# Survey of minimum direct gap, ionisation energy and electron affinity in films with (110) faces

Listed below are 11 films with (110) faces with their minimum direct gap, ionisation energy and electron affinity. All values were computed with HSE06@PBE using GPAW 26.7.0. The geometries come from an earlier relaxation with LDA.

```
crystal      crystal structure    film  minimum direct gap (eV)  ionisation energy (eV)  electron affinity (eV)
CsCl(110)            CsCl type  14.0 Å                      5.7                     6.4                    0.71
SrF2(110)             fluorite   6.0 Å                      7.2                     8.0                    0.79
SrO(110)             rock salt   3.6 Å                      3.2                     4.4                    1.19
ZrHfO4(110)             I4_1/a   7.1 Å                      5.6                     6.9                    1.33
Na2S(110)         antifluorite  11.3 Å                      3.4                     5.3                    2.06
AlN(110)           zinc blende  13.8 Å                      4.2                     6.5                    2.46
ZrSiO4(110)           I4_1/amd   9.3 Å                      6.5                     9.1                    2.60
Ta2O5(110)                Cmmm   7.3 Å                      5.4                     7.8                    3.12
GaPO4(110)              C222_1   4.8 Å                      6.5                     9.7                    3.24
PbSe(110)            rock salt   8.7 Å                      1.6                     4.9                    3.41
CdF2(110)             fluorite   9.4 Å                      5.3                     8.9                    3.77
```

At the two ends of the range in ionisation energy stand GaPO4(110), with 9.7 eV, and SrO(110), with 4.4 eV. The ionisation energy and the minimum direct gap broadly increase together across the table. CdF2(110) and CsCl(110) depart from this. CdF2(110) has the higher ionisation energy (8.9 eV against 6.4 eV), yet its minimum direct gap is smaller (5.3 eV against 5.7 eV).